Calculations with PBE in GPAW gave the mean nearest-neighbour distance, formation energy and density of 12 crystals of four elements shown in the table.

| crystal | mean nearest-neighbour distance (Å) | formation energy (eV/atom) | density (g/cm³) |
|---|---|---|---|
| ZrHfNbN3 (P3m1) | 2.24 | -1.488 | 9.74 |
| ZrTiMoN3 (Pm) | 2.11 | -1.212 | 7.20 |
| ZnCuPb2O6 (R3) | 2.08 | -0.833 | 8.42 |
| ZnCdSeO (I2_12_12_1) | 2.20 | -0.864 | 5.81 |
| CuAg2Br2Cl (P3m1) | 2.77 | -0.320 | 5.91 |
| RbK3SeO4 (R3m) | 2.19 | -1.146 | 2.69 |
| Sr2TiNbO6 (Fm-3m) | 2.16 | -3.005 | 5.34 |
| Zn2HgSn3P6 (P-4m2) | 2.48 | -0.131 | 4.99 |
| MnZnSeS (Cm) | 2.39 | -0.635 | 4.29 |
| Ta7WCN5 (Amm2) | 2.17 | -0.751 | 15.25 |
| Li2Sb2Se3S (Pm) | 2.62 | -0.618 | 4.54 |
| Ca2ZrTiO6 (C2/m) | 2.06 | -3.190 | 4.23 |

The highest formation energy in the table is that of Zn2HgSn3P6 (-0.131 eV/atom), the lowest that of Ca2ZrTiO6 (-3.190 eV/atom). In most cases, the higher the formation energy, the larger the mean nearest-neighbour distance. ZnCuPb2O6 departs from the tendency relative to ZrHfNbN3: formation energy -0.833 eV/atom against -1.488 eV/atom, mean nearest-neighbour distance 2.08 Å against 2.24 Å. Its mean nearest-neighbour distance is thus smaller although its formation energy is higher. For the 3 entries that contain titanium, the mean formation energy is -2.469 eV/atom. It is -0.754 eV/atom for all other entries.